**Table of mean nearest-neighbour distance, surface energy, minimum direct gap and electron affinity for films that contain phosphorus**

Calculations with PBE in Quantum ESPRESSO provided the mean nearest-neighbour distance, surface energy, minimum direct gap and electron affinity of the 9 films that contain phosphorus listed here.

```json
[
  {"crystal": "Al3Ga2As3P2(100)", "crystal structure": "Imm2", "film": "8.0 Å", "mean nearest-neighbour distance (Å)": 2.3906, "surface energy (J/m²)": 0.716, "minimum direct gap (eV)": 1.23, "electron affinity (eV)": 4.119},
  {"crystal": "Ga2BiP(11-20)", "crystal structure": "R3m", "film": "8.4 Å", "mean nearest-neighbour distance (Å)": 2.4829, "surface energy (J/m²)": 0.276, "minimum direct gap (eV)": 0.71, "electron affinity (eV)": 3.809},
  {"crystal": "BP(110)", "crystal structure": "zinc blende", "film": "6.4 Å", "mean nearest-neighbour distance (Å)": 1.9156, "surface energy (J/m²)": 1.940, "minimum direct gap (eV)": 1.53, "electron affinity (eV)": 5.129},
  {"crystal": "Al3As2P(010)", "crystal structure": "Imm2", "film": "18.0 Å", "mean nearest-neighbour distance (Å)": 2.4127, "surface energy (J/m²)": 0.714, "minimum direct gap (eV)": 1.53, "electron affinity (eV)": 4.390},
  {"crystal": "In3Sb2P(11-20)", "crystal structure": "P3m1", "film": "9.1 Å", "mean nearest-neighbour distance (Å)": 2.7112, "surface energy (J/m²)": 0.335, "minimum direct gap (eV)": 0.79, "electron affinity (eV)": 3.973},
  {"crystal": "Al5SbAs3P(010)", "crystal structure": "Imm2", "film": "8.2 Å", "mean nearest-neighbour distance (Å)": 2.4542, "surface energy (J/m²)": 0.674, "minimum direct gap (eV)": 1.16, "electron affinity (eV)": 4.216},
  {"crystal": "Al2Ga3P5(100)", "crystal structure": "I-4m2", "film": "7.8 Å", "mean nearest-neighbour distance (Å)": 2.3545, "surface energy (J/m²)": 0.799, "minimum direct gap (eV)": 1.81, "electron affinity (eV)": 4.196},
  {"crystal": "Ba3ZnP2S(110)", "crystal structure": "P4/mmm", "film": "6.6 Å", "mean nearest-neighbour distance (Å)": 2.7037, "surface energy (J/m²)": 0.301, "minimum direct gap (eV)": 0.81, "electron affinity (eV)": 2.520},
  {"crystal": "AlP(110)", "crystal structure": "zinc blende", "film": "5.8 Å", "mean nearest-neighbour distance (Å)": 2.3542, "surface energy (J/m²)": 0.959, "minimum direct gap (eV)": 0.57, "electron affinity (eV)": 5.155}
]
```

The electron affinity ranges from 2.520 eV for Ba3ZnP2S(110) to 5.155 eV for AlP(110). As a tendency, the surface energy is higher for the crystals with a larger electron affinity. Al3As2P(010) and Al2Ga3P5(100) run against this tendency. The electron affinity is 4.390 eV for Al3As2P(010) and 4.196 eV for Al2Ga3P5(100), but the surface energy of Al3As2P(010), 0.714 J/m², is lower than that of Al2Ga3P5(100), 0.799 J/m².